The table lists the minimum direct gaps of 8 crystals that contain silicon, which we calculate with HSE06 in Quantum ESPRESSO. Before these calculations, the crystal structures are relaxed with r2SCAN. Unlike the other columns, the mean atomic mass comes directly from the formula rather than from the calculations.

```
crystal      structure  minimum direct gap (eV)  mean atomic mass (u)
SiO2            P6_222                      7.7                 20.03
SiC             P6_3mc                      4.4                 20.05
SiC        zinc blende                      5.8                 20.05
Al2SiO5           C2/c                      8.0                 20.26
Mg2TiSiO6           R3                      5.3                 22.06
CrSi2           P6_222                      1.5                 36.06
HfTiSi2S8        I-4m2                      2.0                 44.92
WSi2            P6_222                      1.1                 80.00
```

A larger minimum direct gap largely goes together with a lower mean atomic mass, though not for every pair of crystals. Compared with SiC (P6_3mc), Al2SiO5 has a larger minimum direct gap (8.0 eV against 4.4 eV) but a higher mean atomic mass (20.26 u against 20.05 u), contrary to the trend. The minimum direct gap ranges from 1.1 eV for WSi2 to 8.0 eV for Al2SiO5. The 3 crystals that contain oxygen have a mean minimum direct gap of 7.0 eV, and the others one of 3.0 eV.